### Effective hole mass, volume per atom and formation energy of crystals of space group Pm

Below are calculated effective hole mass, volume per atom and formation energy for 6 crystals of space group Pm. Method: r2SCAN+D3(BJ)-ATM, program: unnamed code.

| crystal | hole mass (mₑ) | volume per atom (Å³) | formation energy (eV/atom) |
|---|---|---|---|
| Si2GeSnO8 | 1.383 | 9.14 | -2.30 |
| HfSi2GeO8 | 1.654 | 9.26 | -2.74 |
| ZrSi2GeO8 | 1.680 | 9.33 | -2.71 |
| Zr4S5O3 | 0.671 | 18.52 | -2.39 |
| Cd2Bi2BrClO4 | 1.954 | 19.35 | -1.38 |
| W4Te3Se5 | 1.079 | 22.83 | -0.40 |

Of all the crystals here, Si2GeSnO8 has the smallest volume per atom, 9.14 Å³, and W4Te3Se5 the largest, 22.83 Å³. As a rule, though with exceptions, the volume per atom is larger where the formation energy is higher.

Compare Si2GeSnO8 and ZrSi2GeO8: Si2GeSnO8 has a formation energy of -2.30 eV/atom and ZrSi2GeO8 one of -2.71 eV/atom, so Si2GeSnO8 has the higher formation energy. Its volume per atom is smaller, though: 9.14 Å³ for Si2GeSnO8, 9.33 Å³ for ZrSi2GeO8. 3 of the crystals contain germanium. Their volume per atom averages 9.24 Å³, while the others come to 20.23 Å³.